### Results: elastic constant C12, elastic constant C11, Young's modulus and transverse speed of sound of crystals of two elements

Calculated values of elastic constant C12, elastic constant C11, Young's modulus and transverse speed of sound are given for 17 crystals of two elements. All calculations were carried out in UPET 0.3.1 at the PET-OMAD-S level.

| crystal | structure | C12 (GPa) | C11 (GPa) | Young's modulus (GPa) | transverse speed of sound (km/s) |
|---|---|---|---|---|---|
| KI | rock salt | 4 | 27.89 | 14.16 | 1.30 |
| SrCd | CsCl type | 20 | 43.77 | 43.01 | 1.80 |
| AlCl3 | R-3c | 8 | 74.22 | 79.62 | 3.50 |
| LiF | wurtzite | 44 | 86.01 | 55.31 | 3.10 |
| Ag2Bi | R-3m | 61 | 93.97 | 53.70 | 1.33 |
| ScZn | CsCl type | 61 | 103.45 | 104.46 | 2.84 |
| InAg | P6/mmm | 59 | 107.09 | 59.90 | 1.63 |
| ScCu | CsCl type | 73 | 126.01 | 106.22 | 2.73 |
| ZrTe | WC type | 52 | 144.28 | 158.69 | 2.88 |
| MgCu3 | R-3m | 70 | 155.20 | 83.57 | 2.13 |
| ZrBe5 | P6/mmm | 87 | 211.03 | 227.96 | 5.16 |
| ScRh3 | Cu3Au type | 158 | 253.02 | 215.91 | 2.85 |
| NiMo3 | Cu3Au type | 246 | 276.41 | 169.74 | 2.44 |
| Ta2Rh | I4/mcm | 194 | 304.46 | 151.28 | 1.88 |
| BeO | zinc blende | 149 | 329.06 | 347.93 | 6.86 |
| ZrC | rock salt | 98 | 493.01 | 351.33 | 4.58 |
| OsO3 | ReO3 type | 40 | 605.54 | 329.70 | 4.14 |

A broad positive relation between Young's modulus and transverse speed of sound is observed: a higher Young's modulus mostly goes with a higher transverse speed of sound. This does not hold for NiMo3 compared with AlCl3. With a higher Young's modulus, 169.74 GPa versus 79.62 GPa, NiMo3 nonetheless has a lower transverse speed of sound, 2.44 km/s versus 3.50 km/s. A further exception is found for Ta2Rh and LiF: Ta2Rh has the higher Young's modulus (151.28 GPa against 55.31 GPa), yet its transverse speed of sound is lower than that of LiF (1.88 km/s against 3.10 km/s). BeO and ZrC have nearly the same Young's modulus (347.93 GPa and 351.33 GPa) but clearly different transverse speeds of sound (6.86 km/s and 4.58 km/s). The lowest transverse speed of sound was calculated for KI, 1.30 km/s, whereas BeO reaches the highest transverse speed of sound in the set, 6.86 km/s.